Crystals of space group I4mm, Fermi velocity and density of states near the Fermi level

The following 11 crystals of space group I4mm are listed with their Fermi velocity and density of states near the Fermi level, as calculated in SIESTA with PBE. Mean atomic mass is fixed by the formula and is not a calculated quantity.

```
crystal  mean Fermi velocity (×10⁵ m/s)  mean atomic mass (u)  DOS within 0.2 eV of the Fermi level (states/eV per atom)
TiAlCu                            2.950                  46.1                                                      0.719
AlNiCu                            6.225                  49.7                                                      0.469
TiNiCu                            3.494                  56.7                                                      0.480
CoNiCu                            3.118                  60.4                                                      0.908
AlCuSn                           11.643                  69.7                                                      0.376
CoCuRu                            2.894                  74.5                                                      1.188
WSiGe                             4.712                  94.9                                                      0.184
VWGe                              3.305                 102.5                                                      0.956
YInAg                             4.087                 103.9                                                      0.796
CoCuPt                            3.250                 105.9                                                      0.926
PtWGe                             4.148                 150.5                                                      0.575
```

- Density of states near the Fermi level ranges from 0.184 states/eV per atom for WSiGe to 1.188 states/eV per atom for CoCuRu.
- The table shows a tendency toward a lower Fermi velocity in crystals with a higher density of states near the Fermi level.
- The tendency does not hold for VWGe and TiAlCu. Although the density of states near the Fermi level of VWGe (0.956 states/eV per atom) is higher than that of TiAlCu (0.719 states/eV per atom), its Fermi velocity (3.305 ×10⁵ m/s) is higher than that of TiAlCu (2.950 ×10⁵ m/s).
- The 3 crystals that contain cobalt have a mean density of states near the Fermi level of 1.007 states/eV per atom, the others one of 0.569 states/eV per atom.